# Calculated basal-plane lattice thermal conductivity at 300 K, elastic constant C12 and Debye temperature for crystals of space group P3m1 that contain phosphorus

For 7 crystals of space group P3m1 that contain phosphorus we computed the basal-plane lattice thermal conductivity at 300 K, elastic constant C12 and Debye temperature with PBEsol in VASP 6.6.1, and the results are collected in the table.

<table>
<tr><th>crystal</th><th>basal-plane lattice thermal conductivity at 300 K (W/(m K))</th><th>C12 (GPa)</th><th>elastic Debye temperature (K)</th></tr>
<tr><td>Al2SbP</td><td>29.4</td><td>44</td><td>356.02</td></tr>
<tr><td>ScAlP2</td><td>9.5</td><td>55</td><td>293.60</td></tr>
<tr><td>Al6SbAs3P2</td><td>29.0</td><td>50</td><td>385.52</td></tr>
<tr><td>Al2AsP</td><td>50.0</td><td>56</td><td>434.78</td></tr>
<tr><td>Al2InP3</td><td>37.5</td><td>52</td><td>414.53</td></tr>
<tr><td>Ga3AsP2</td><td>41.4</td><td>47</td><td>395.19</td></tr>
<tr><td>AlGa2P3</td><td>54.6</td><td>52</td><td>457.29</td></tr>
</table>

The basal-plane lattice thermal conductivity at 300 K spans the range from 9.5 W/(m K) for ScAlP2 to 54.6 W/(m K) for AlGa2P3. There is a tendency in the table: a higher basal-plane lattice thermal conductivity at 300 K mostly comes with a higher Debye temperature. An example that breaks the trend is Al2SbP, which has a higher basal-plane lattice thermal conductivity at 300 K than Al6SbAs3P2 (29.4 W/(m K) and 29.0 W/(m K)) but a Debye temperature that is lower (356.02 K and 385.52 K).